Calculations with r2SCAN in GPAW supplied the minimum optical phonon frequency and formation energy shown here for 10 crystals of space group P6_3/mmc. Only the formula is needed for the mean atomic mass, so it is not a result of the calculations.

```
crystal  min. optical phonon at Γ (cm⁻¹)  formation energy (eV/atom)  mean atomic mass (u)
CaCuAs                             80.45                       −0.94                    60
CaCuSb                             55.60                       −0.80                    75
SrGaSn                             35.95                       −0.64                    92
SrInSn                             33.14                       −0.63                   107
NaAuTe                             19.39                       −0.62                   116
KZnP                               60.15                       −0.60                    45
CaGa2                             108.76                       −0.59                    60
K3Sb                               39.91                       −0.56                    60
Ti3Al                             155.64                       −0.31                    43
TaGe                               48.32                        0.31                   127
```

As a rule, though not always, the entries with a higher minimum optical phonon frequency show a lower mean atomic mass. Consider CaCuSb and K3Sb. Although the minimum optical phonon frequency of CaCuSb is higher (55.60 cm⁻¹ against 39.91 cm⁻¹), its mean atomic mass is higher: 75 u against 60 u. Ti3Al has the highest minimum optical phonon frequency in the table, at 155.64 cm⁻¹, and NaAuTe the lowest, at 19.39 cm⁻¹.